For 10 crystals of three elements I calculated the net spin moments per atom with LDA, using FLEUR MaX-R8.1, and collected the results in the table below. Before these calculations, the structures had been relaxed with a different method, PBEsol. Keep in mind that the mean atomic mass comes from the formula, not from the calculations.

| crystal | structure | net moment per atom (μB) | mean atomic mass (u) |
|---|---|---|---|
| Fe3Co3Ni2 | P2/c | 1.59 | 57.7 |
| Fe3Ni2Pt | Pmma | 1.55 | 80.0 |
| GdRu2Pb2 | I4/mmm | 1.39 | 154.8 |
| FeRu2Pb | Heusler | 1.02 | 116.3 |
| MnSnO3 | R-3 | 1.00 | 44.3 |
| LaCo3Ni2 | Cmmm | 0.72 | 72.2 |
| NiCuRh | Imm2 | 0.34 | 75.0 |
| KMo2O4 | spinel | 0.21 | 42.1 |
| ScCoH2 | Pmmm | 0.00 | 26.5 |
| MgFeO2 | C2/m | 0.00 | 28.0 |

- The 3 crystals that contain oxygen have a mean net spin moment per atom of 0.40 μB, and the rest have a mean of 0.94 μB.
- As a rough rule, crystals with a higher mean atomic mass here also tend to have a larger net spin moment per atom, though not in every case.
- Compare FeRu2Pb with Fe3Co3Ni2. Although FeRu2Pb has the higher mean atomic mass, 116.3 u against 57.7 u, its net spin moment per atom of 1.02 μB is smaller than that of Fe3Co3Ni2, 1.59 μB.